Crystals that contain selenium, band gaps from calculation

Table contents: band gaps of 8 crystals that contain selenium, from PBEsol calculations performed with Quantum ESPRESSO. All structures had been relaxed with PBE+D3(BJ) prior to these calculations. The mean atomic mass is not a calculated quantity. It follows directly from the chemical formula.

```
crystal	mean atomic mass (u)	band gap (eV)
WSeS (P-6m2)	98	0.826
WMoSeS3 (Cm)	76	0.706
MoSeS (P-6m2)	69	0.656
GaInSe2 (R3m)	86	0.262
ReWSeS3 (Cm)	91	0.000
Re2Mo2TeSe5S2 (P3m1)	96	0.000
NbMoSe3S (P3m1)	76	0.000
Zr2TeSeS2 (P3m1)	76	0.000
```

The 3 crystals that contain tungsten have a mean band gap of 0.511 eV, against 0.184 eV for the remainder. The data give no consistent trend linking mean atomic mass to band gap.

Band gaps calculated with PBEsol are typically smaller than measured values.